## Minimum optical phonon frequency, density and maximum zone-centre phonon frequency without LO shift for a set of crystals that contain potassium

For 7 crystals that contain potassium, the minimum optical phonon frequency, density and maximum zone-centre phonon frequency without LO shift were calculated with MACE-MPA-0+D3(BJ) in MACE, and the results are collected in the table.

```
crystal    structure  min. optical phonon at Γ (cm⁻¹)  density (g/cm³)  max. phonon at Γ, no LO shift (cm⁻¹)
K8SeS3         Pm-3m                            68.87            2.002                                180.05
KLaAu4O8         I-4                            91.03            9.068                                600.63
KLaRu2O6        Amm2                            94.39            6.382                                606.16
KHf2BiO6        Amm2                            41.51            8.173                                768.82
KScSn2O6      P4/mmm                          −265.32            5.366                                808.61
KScHf2O6      P4/mmm                          −312.83            6.722                                871.95
K2SrH2Br2     P4/mmm                            31.57            2.465                               1230.50
```

The maximum zone-centre phonon frequency without LO shift and the minimum optical phonon frequency broadly move in opposite directions: where the maximum zone-centre phonon frequency without LO shift is higher, the minimum optical phonon frequency is mostly lower. KLaRu2O6 and K8SeS3 go against this tendency. The maximum zone-centre phonon frequency without LO shift of KLaRu2O6 is higher (606.16 cm⁻¹ against 180.05 cm⁻¹), while its minimum optical phonon frequency is higher: 94.39 cm⁻¹ against 68.87 cm⁻¹. Imaginary phonon frequencies appear in the table as negative values. Wherever they occur, the structure in its present form is not stable.